**Calculated densities of states near the Fermi level for crystals that contain carbon**

We have now calculated the densities of states near the Fermi level for 10 crystals that contain carbon, using r2SCAN in VASP 6.6.1, and the results are collected in the table. The crystal structures were relaxed beforehand with LDA. The mean atomic mass needs no calculation, since the formula fixes it.

```json
[
  {"crystal": "TaCrWC", "structure": "P-3m1", "mean atomic mass (u)": 107, "DOS within 0.2 eV of the Fermi level (states/eV per atom)": 0.72},
  {"crystal": "Mg2Co3Ni3C2", "structure": "P4mm", "mean atomic mass (u)": 43, "DOS within 0.2 eV of the Fermi level (states/eV per atom)": 0.59},
  {"crystal": "CrMoSe2C2", "structure": "P2/m", "mean atomic mass (u)": 55, "DOS within 0.2 eV of the Fermi level (states/eV per atom)": 0.42},
  {"crystal": "ReMoSe2C2", "structure": "P2/m", "mean atomic mass (u)": 77, "DOS within 0.2 eV of the Fermi level (states/eV per atom)": 0.36},
  {"crystal": "Hf2BC", "structure": "R-3m", "mean atomic mass (u)": 95, "DOS within 0.2 eV of the Fermi level (states/eV per atom)": 0.36},
  {"crystal": "MoTeSe2C2", "structure": "P2/m", "mean atomic mass (u)": 68, "DOS within 0.2 eV of the Fermi level (states/eV per atom)": 0.29},
  {"crystal": "Al3InC3", "structure": "P-6m2", "mean atomic mass (u)": 33, "DOS within 0.2 eV of the Fermi level (states/eV per atom)": 0.21},
  {"crystal": "SnC", "structure": "R-3m", "mean atomic mass (u)": 65, "DOS within 0.2 eV of the Fermi level (states/eV per atom)": 0.11},
  {"crystal": "SiC", "structure": "rock salt", "mean atomic mass (u)": 20, "DOS within 0.2 eV of the Fermi level (states/eV per atom)": 0.08},
  {"crystal": "SiC", "structure": "NiAs type", "mean atomic mass (u)": 20, "DOS within 0.2 eV of the Fermi level (states/eV per atom)": 0.08}
]
```

Where the density of states near the Fermi level is higher, the mean atomic mass is usually higher too. The trend does not hold for Mg2Co3Ni3C2 compared with MoTeSe2C2. With 0.59 states/eV per atom against 0.29 states/eV per atom, Mg2Co3Ni3C2 has the higher density of states near the Fermi level, but its mean atomic mass of 43 u is lower than that of MoTeSe2C2, which is 68 u.